Sheets that contain selenium: calculated band gap, ionisation energy and electron affinity

We calculated the band gap, ionisation energy and electron affinity of 7 sheets that contain selenium with r2SCAN+D4 in VASP 6.6.1. The results are collected in the table below. The structures used here are not relaxed with the same method. They were relaxed earlier with PBEsol.

```
crystal	band gap (eV)	ionisation energy (eV)	electron affinity (eV)
GaSe	2.61	6.12	3.506
InSe	2.19	6.28	4.094
Sb2SeS2	1.09	5.31	4.216
Sb2Se3	1.00	5.28	4.276
BiSbTeSe2	1.13	5.73	4.596
SbAsTeSe2	0.64	5.35	4.719
InSbTe2Se	0.72	5.57	4.852
```

The ionisation energy is highest for InSe, at 6.28 eV, and lowest for Sb2Se3, at 5.28 eV. As a rule of thumb for this table, the higher the ionisation energy, the larger the band gap. Not every pair of crystals follows it. Compare SbAsTeSe2 and Sb2Se3. SbAsTeSe2 has the higher ionisation energy, 5.35 eV against 5.28 eV. Its band gap, however, is smaller: 0.64 eV against 1.00 eV.